# Data for crystals that contain hafnium: calculated minimum direct gaps

We calculated the minimum direct gaps of 11 crystals that contain hafnium with optB86b-vdW. The calculations were run in VASP, and the results are collected in the table below. All structures were first relaxed with PBEsol. Only then were the listed properties calculated, with a different method. The mean atomic mass is given from the formula of each crystal. No calculation of the structure enters it.

```
crystal	minimum direct gap (eV)	mean atomic mass (u)
HfSi2GeO8 (Pm)	2.0	36
Zr2HfTiO8 (Pmm2)	1.8	45
Zr3HfO8 (I-42m)	4.2	48
ZrHf2TiO8 (Pm)	3.0	52
BaHfGa2O6 (I-42m)	2.8	55
ZrHfO4 (P2_1/c)	3.8	56
HfCdO3 (C2/m)	3.0	68
CaHf2PbO6 (P4/mmm)	3.5	70
HfO2 (rutile)	3.9	70
HfO2 (Pca2_1)	4.6	70
Zr3HfSe8 (I-42m)	0.7	90
```

For these crystals the mean atomic mass and the minimum direct gap appear unrelated, at least in any way that is clear from the table. Of the crystals listed, HfO2 (Pca2_1) has the largest minimum direct gap, at 4.6 eV, and Zr3HfSe8 has the smallest minimum direct gap, at 0.7 eV.